**Computed change in volume per atom, distance to the site's neighbours and density of states near the Fermi level for a set of point defects in crystals that contain tin**

Calculations with TPSS, carried out in VASP, gave the change in volume per atom, distance to the site's neighbours and density of states near the Fermi level of 6 point defects in crystals that contain tin shown in the table.

| crystal | crystal structure | defect | change in volume (%) | mean distance to neighbours (Å) | DOS within 0.4 eV of the Fermi level (states/eV per atom) |
|---|---|---|---|---|---|
| CuAg4AuSn4 | Pm | 25% Pb | 1.69 | 3.1656 | 0.4 |
| SnSb | rock salt | Bi-doped, cell of 32 atoms | 0.77 | 3.1340 | 0.5 |
| NiSnSb2 | R3m | In-doped, cell of 28 atoms | -0.56 | 3.0789 | 0.5 |
| AgAuPd2Sn2 | P-3m1 | Hg-doped, cell of 36 atoms | 0.80 | 3.0350 | 0.3 |
| Cu3Ag3Sn2 | Pm | 16.7% Cd | 2.19 | 2.9601 | 0.2 |
| Ag3Sn | Pmmn | 16.7% Zn | -0.93 | 2.9600 | 0.3 |

A tendency was seen for the distance to the site's neighbours to be larger in crystals with a higher density of states near the Fermi level. For In-doped NiSnSb2 and CuAg4AuSn4 with 25% Pb, the relation was reversed: In-doped NiSnSb2 had the higher density of states near the Fermi level (0.5 states/eV per atom, compared with 0.4 states/eV per atom), yet its distance to the site's neighbours (3.0789 Å) was smaller than that of CuAg4AuSn4 with 25% Pb (3.1656 Å).